Results for crystals of space group Cm: minimum direct gaps

Calculations with r2SCAN, carried out in VASP, gave the minimum direct gaps of 9 crystals of space group Cm shown in the table. These calculations were performed on structures previously relaxed with PBEsol. The values of mean atomic mass were taken from the formulas and were not part of the computed results.

```
crystal     mean atomic mass (u)  minimum direct gap (eV)
ScAl3N4                       23                     4.41
MgZnCd3Te5                   106                     1.63
SiGe3Sn2N8                    43                     1.56
Mg2ZnHgTe4                   103                     1.35
Sn4Se3S5                      73                     0.92
Y3Sc4N7                       39                     0.91
In4AsP3                       78                     0.82
TiTa2PbSe8                   104                     0.50
Al3Ga3PN5                     33                     0.30
```

Of the crystals in the table, ScAl3N4 had the largest minimum direct gap (4.41 eV) and Al3Ga3PN5 the smallest minimum direct gap (0.30 eV). No clear relation between the minimum direct gap and the mean atomic mass was found in this table. Although the minimum direct gap of Sn4Se3S5 (0.92 eV) was close to that of Y3Sc4N7 (0.91 eV), the mean atomic mass differed markedly, at 73 u against 39 u.